### Young's modulus and birefringence for crystals of three elements

We calculated the Young's modulus and birefringence of 6 crystals of three elements with PBE+D3(BJ), using VASP 6.6.1. The values are collected below.

```
crystal	Young's modulus (GPa)	birefringence, extraordinary less ordinary index
Al2SeS (P-6m2)	50	-0.335
BiSbI6 (R3)	18	-0.294
Mg4I7Br (P3m1)	26	-0.114
LaYI6 (R3)	14	-0.108
Li2MgO2 (P-3m1)	221	0.011
BiAsF10 (P4/m)	34	0.076
```

The Young's modulus varies without a clear pattern when the crystals are ordered by birefringence. The highest Young's modulus in the table belongs to Li2MgO2 (221 GPa), the lowest to LaYI6 (14 GPa).